Crystals that contain selenium and their calculated band gap, volume per atom and density

Using GPAW 26.7.0 at the RPBE+D3 level, the band gap, volume per atom and density were computed for 18 crystals that contain selenium, and the table below reports them. The mean atomic mass is taken from the chemical formula and does not depend on the calculations.

```
crystal       structure  band gap (eV)  volume per atom (Å³)  mean atomic mass (u)  density (g/cm³)
Zn2SeS            P-4m2          1.750                21.184                    60              4.7
AlGaSe3              Cc          1.512                25.211                    67              4.4
Al2GaInSe6           P1          1.351                26.328                    71              4.5
ZnSe        zinc blende          1.445                22.812                    72              5.3
GaSe        zinc blende          0.000                29.299                    74              4.2
GaSe                R3m          0.770                25.433                    74              4.9
GaSe          rock salt          0.000                20.971                    74              5.9
Ga4TeSe2S          P3m1          0.681                26.093                    75              4.7
AlInSe3              Cc          1.206                27.425                    76              4.6
Ga4TeSe3           P3m1          0.478                26.962                    80              5.0
Cd2SeS            P-4m2          0.923                27.142                    84              5.1
GaInSe2          P6_3mc          0.385                27.793                    86              5.1
LiBiSe3            R-3c          0.000                25.118                    91              6.0
SnSe2            P6_3mc          0.521                27.064                    92              5.7
InSe        zinc blende          0.000                35.664                    97              4.5
InSe                R3m          0.302                30.181                    97              5.3
Hg2SeS            P-4m2          0.000                28.224                   128              7.5
Bi2Te2Se            R3m          0.536                33.138                   150              7.5
```

Across the table, crystals with a higher mean atomic mass mostly have a larger volume per atom as well, although the link is not strict. One exception is LiBiSe3 compared with GaSe (zinc blende). Although the mean atomic mass of LiBiSe3 is higher, at 91 u against 74 u, its volume per atom of 25.118 Å³ is smaller than the 29.299 Å³ of GaSe (zinc blende).